### Overview of the calculated densities of states near the Fermi level of crystals of space group R3m

Calculations with r2SCAN in VASP were carried out for 18 crystals of space group R3m. The resulting densities of states near the Fermi level are summarized in the table. The geometries used here had been obtained beforehand by relaxation with LDA. The mean atomic mass is not a result of the calculations but follows directly from the chemical formula.

```
crystal	mean atomic mass (u)	DOS within 0.2 eV of the Fermi level (states/eV per atom)
CdSnN2	64.78	0.12
TaCuIr3W	167.50	0.81
Li5InTl	50.56	0.31
Fe4CoNiPt2	91.40	0.85
Ga5AsN4	47.96	0.15
SnPbBi2	185.97	0.50
Al2Ga3As2N3	45.50	0.15
Co3Ag3Sn2	92.23	0.48
Co3Au3Sn2	125.64	0.58
AlSbAsP	63.66	0.11
Si4Ge2SnC3	41.23	0.11
TaCo3CuW	100.86	1.24
Ga4Sb2AsN	76.42	0.17
TaSi4C5	35.33	0.25
Na4HgRh2Si	65.81	0.39
Co2Ni2Cu	59.76	0.91
TaNi3CuW	100.74	1.11
Li4HgRh2Si	57.78	0.36
```

Crystals with a higher density of states near the Fermi level tend to have a higher mean atomic mass as well. An exception to this tendency is provided by TaSi4C5 and AlSbAsP: TaSi4C5 has the higher density of states near the Fermi level of the two (0.25 states/eV per atom against 0.11 states/eV per atom), yet its mean atomic mass (35.33 u) is lower than that of AlSbAsP (63.66 u). For the remaining crystals the mean density of states near the Fermi level is 0.32 states/eV per atom, whereas for the 4 crystals that contain copper it is 1.02 states/eV per atom.